This table records the calculated density and volume per atom for 8 crystals of space group C2/m. All calculations were done with r2SCAN+rVV10 in the unnamed code.

```
crystal,density (g/cm³),volume per atom (Å³)
TeO3,5.39,13.52
Ga2O3,5.98,10.42
Mg,1.78,22.62
CoPS3,3.49,17.69
CrCl3,2.96,22.18
NbTe2,7.23,26.65
Nb2O5,4.53,13.93
Ti2SiN4,4.26,10.02
```

The volume per atom ranged from 10.02 Å³ for Ti2SiN4 to 26.65 Å³ for NbTe2, so these two crystals had the smallest and the largest volume per atom in the set. Within this set, knowing the volume per atom of a crystal said little about its density. The density of a crystal equals its mean atomic mass over its volume per atom. For masses in u and volumes in Å³, a factor of 1.6605 converted the result to g/cm³. The 3 crystals that contain oxygen had a mean volume per atom of 12.62 Å³, against 19.83 Å³ for the remaining crystals.